**Electronic permittivity and density of crystals that contain fluorine, calculated values**

Using PBE in Quantum ESPRESSO, we calculated the electronic permittivity and density of 7 crystals that contain fluorine, which the table below summarizes.

```json
[
  {"crystal": "CaMgF4", "structure": "I4_1md", "electronic relative permittivity": 2.06, "density (g/cm³)": 2.81},
  {"crystal": "CaSnF6", "structure": "R-3", "electronic relative permittivity": 1.91, "density (g/cm³)": 2.96},
  {"crystal": "RbCaF3", "structure": "cubic perovskite", "electronic relative permittivity": 2.12, "density (g/cm³)": 3.30},
  {"crystal": "GaHF2", "structure": "P4/mmm", "electronic relative permittivity": 3.01, "density (g/cm³)": 3.54},
  {"crystal": "SrBrF", "structure": "P4/nmm", "electronic relative permittivity": 3.17, "density (g/cm³)": 4.55},
  {"crystal": "BaBrF", "structure": "P4/nmm", "electronic relative permittivity": 3.19, "density (g/cm³)": 4.97},
  {"crystal": "Sr3PbF8", "structure": "Pm-3m", "electronic relative permittivity": 2.47, "density (g/cm³)": 5.05}
]
```

Of the crystals in the table, Sr3PbF8 has the highest density (5.05 g/cm³) and CaMgF4 the lowest density (2.81 g/cm³). A higher electronic permittivity is, in most cases, accompanied by a higher density. Compared with Sr3PbF8, SrBrF has a higher electronic permittivity (3.17 against 2.47) but a lower density (4.55 g/cm³ against 5.05 g/cm³), contrary to the trend.